Survey of Young's modulus, density of states near the Fermi level, Poisson's ratio and mean nearest-neighbour distance across crystals that contain hafnium

For 17 crystals that contain hafnium, the Young's modulus, density of states near the Fermi level, Poisson's ratio and mean nearest-neighbour distance were calculated with r2SCAN using the unnamed plane-wave code, and the results are collected in the table below.

```json
[
  {"crystal": "Hf2Co (I4/mcm)", "Young's modulus (GPa)": 100, "DOS within 0.2 eV of the Fermi level (states/eV per atom)": 0.9, "Poisson's ratio": 0.382, "mean nearest-neighbour distance (Å)": 2.676},
  {"crystal": "HfVMo2 (P2/m)", "Young's modulus (GPa)": 155, "DOS within 0.2 eV of the Fermi level (states/eV per atom)": 1.1, "Poisson's ratio": 0.365, "mean nearest-neighbour distance (Å)": 2.671},
  {"crystal": "HfVSi2 (Pmmm)", "Young's modulus (GPa)": 169, "DOS within 0.2 eV of the Fermi level (states/eV per atom)": 0.6, "Poisson's ratio": 0.306, "mean nearest-neighbour distance (Å)": 2.620},
  {"crystal": "ZrHfSiGe (P4/mmm)", "Young's modulus (GPa)": 140, "DOS within 0.2 eV of the Fermi level (states/eV per atom)": 0.2, "Poisson's ratio": 0.304, "mean nearest-neighbour distance (Å)": 2.703},
  {"crystal": "HfTaGe (I4/mmm)", "Young's modulus (GPa)": 200, "DOS within 0.2 eV of the Fermi level (states/eV per atom)": 0.4, "Poisson's ratio": 0.301, "mean nearest-neighbour distance (Å)": 2.752},
  {"crystal": "HfTi3N2 (Amm2)", "Young's modulus (GPa)": 292, "DOS within 0.2 eV of the Fermi level (states/eV per atom)": 0.4, "Poisson's ratio": 0.269, "mean nearest-neighbour distance (Å)": 2.102},
  {"crystal": "Hf2Nb2C3 (I4/mmm)", "Young's modulus (GPa)": 326, "DOS within 0.2 eV of the Fermi level (states/eV per atom)": 0.6, "Poisson's ratio": 0.267, "mean nearest-neighbour distance (Å)": 2.215},
  {"crystal": "ZrHfCO (P4/mmm)", "Young's modulus (GPa)": 341, "DOS within 0.2 eV of the Fermi level (states/eV per atom)": 0.3, "Poisson's ratio": 0.262, "mean nearest-neighbour distance (Å)": 2.293},
  {"crystal": "HfN (rock salt)", "Young's modulus (GPa)": 415, "DOS within 0.2 eV of the Fermi level (states/eV per atom)": 0.3, "Poisson's ratio": 0.256, "mean nearest-neighbour distance (Å)": 2.263},
  {"crystal": "ZrHfN2 (P4/mmm)", "Young's modulus (GPa)": 405, "DOS within 0.2 eV of the Fermi level (states/eV per atom)": 0.3, "Poisson's ratio": 0.253, "mean nearest-neighbour distance (Å)": 2.277},
  {"crystal": "HfVMoC2 (R3m)", "Young's modulus (GPa)": 357, "DOS within 0.2 eV of the Fermi level (states/eV per atom)": 0.3, "Poisson's ratio": 0.247, "mean nearest-neighbour distance (Å)": 2.127},
  {"crystal": "Hf2VCN2 (P3m1)", "Young's modulus (GPa)": 425, "DOS within 0.2 eV of the Fermi level (states/eV per atom)": 0.4, "Poisson's ratio": 0.221, "mean nearest-neighbour distance (Å)": 2.172},
  {"crystal": "HfTa2C3 (I4/mmm)", "Young's modulus (GPa)": 541, "DOS within 0.2 eV of the Fermi level (states/eV per atom)": 0.3, "Poisson's ratio": 0.206, "mean nearest-neighbour distance (Å)": 2.234},
  {"crystal": "HfSi2 (Cmcm)", "Young's modulus (GPa)": 238, "DOS within 0.2 eV of the Fermi level (states/eV per atom)": 0.2, "Poisson's ratio": 0.204, "mean nearest-neighbour distance (Å)": 2.554},
  {"crystal": "Hf3Al2WC2 (P3m1)", "Young's modulus (GPa)": 292, "DOS within 0.2 eV of the Fermi level (states/eV per atom)": 0.3, "Poisson's ratio": 0.201, "mean nearest-neighbour distance (Å)": 2.381},
  {"crystal": "HfTi2C3 (I4/mmm)", "Young's modulus (GPa)": 450, "DOS within 0.2 eV of the Fermi level (states/eV per atom)": 0.1, "Poisson's ratio": 0.200, "mean nearest-neighbour distance (Å)": 2.149},
  {"crystal": "HfTi3Al2C2 (P3m1)", "Young's modulus (GPa)": 280, "DOS within 0.2 eV of the Fermi level (states/eV per atom)": 0.3, "Poisson's ratio": 0.176, "mean nearest-neighbour distance (Å)": 2.325}
]
```

On balance, a larger mean nearest-neighbour distance goes with a lower Young's modulus in this set. An exception is HfN compared with HfTi3N2: although the mean nearest-neighbour distance of HfN is larger (2.263 Å against 2.102 Å), its Young's modulus is higher (415 GPa against 292 GPa). The Young's modulus ranges from 100 GPa for Hf2Co up to 541 GPa for HfTa2C3. The 3 crystals that contain silicon have a mean Young's modulus of 182 GPa, against 327 GPa for the rest.

It should be borne in mind that some of these crystals exist only on paper, as calculations such as these cannot establish whether each can be made.